**Results for crystals of space group Cmme: density and lattice parameter c**

This table holds calculated density and lattice parameter c for 6 crystals of space group Cmme. The calculations used rev-vdW-DF2 and were run in VASP 6.6.1. The mean atomic mass in the table is not a result of the calculations. It follows from the formula of each crystal.

```
crystal,density (g/cm³),mean atomic mass (u),c (Å)
P,2.806,31.0,4.0114
CdSn2O3,6.232,66.3,4.6204
ZnSn2O3,5.374,58.5,4.7885
MgSn2O3,4.742,51.6,4.8113
FeSe,6.103,67.4,5.5698
FeTe,6.978,91.7,6.2780
```

Where the mean atomic mass is higher, the density is mostly higher too. An exception to this is FeSe. Its mean atomic mass (67.4 u) is higher than that of CdSn2O3 (66.3 u), yet its density (6.103 g/cm³) is lower than the 6.232 g/cm³ of CdSn2O3. In this set, FeTe has the highest density and P the lowest density, with values of 6.978 g/cm³ and 2.806 g/cm³.